### Calculated shear modulus and volume per atom of crystals of space group Pmm2 that contain antimony

I've put the shear modulus and volume per atom of 10 crystals of space group Pmm2 that contain antimony into the table below. The figures come from PET-MAD-S 1.6 calculations run in UPET 0.3.1. Bear in mind that these calculations say nothing about whether every one of these crystals can be made. Some are known only as predictions.

| crystal | shear modulus (GPa) | volume per atom (Å³) |
|---|---|---|
| Al4SbAs2P | 38 | 23.79 |
| AlGaSbP | 36 | 24.51 |
| AlGa3Sb2As2 | 35 | 25.84 |
| Al2SbAs | 33 | 26.08 |
| Al3GaSb2As2 | 33 | 26.02 |
| Ga2In2SbAs3 | 30 | 27.06 |
| Al2In2SbAs3 | 29 | 27.06 |
| AlGa3BiSb3 | 27 | 29.80 |
| Al3GaBiSb3 | 26 | 30.07 |
| AlGaBiSb | 26 | 30.68 |

If you compare two crystals, the one with the larger volume per atom usually has the lower shear modulus.